The table below lists the minimum direct gap and formation energy of 8 crystals that contain cadmium, calculated with r2SCAN in GPAW.

```
crystal       structure  minimum direct gap (eV)  formation energy (eV/atom)
Cd3Hg3Te5Se        P3m1                      0.2                      −0.404
Cd2SiGeAs4          I-4                      0.6                      −0.182
Cd3Te2Se           P3m1                      0.7                      −0.610
Mg2ZnCd3S6         P2/m                      1.4                      −1.013
Mg3Zn2Cd3Se8         Pm                      1.8                      −1.034
Mg3Zn2CdSe6        P3m1                      1.9                      −1.124
CdSeO4           Pmn2_1                      3.1                      −0.957
CdCl2              Pbcn                      3.2                      −1.346
```

The formation energy and the minimum direct gap broadly move in opposite directions. A crystal with a higher formation energy will usually have a smaller minimum direct gap, though not always. CdSeO4 and Mg3Zn2Cd3Se8 go against this tendency. The formation energy is higher for CdSeO4 (−0.957 eV/atom) than for Mg3Zn2Cd3Se8 (−1.034 eV/atom), whereas the minimum direct gap of CdSeO4, 3.1 eV, is larger than that of Mg3Zn2Cd3Se8, 1.8 eV. The 3 crystals that contain zinc have a mean formation energy of −1.057 eV/atom, compared with −0.700 eV/atom for the others.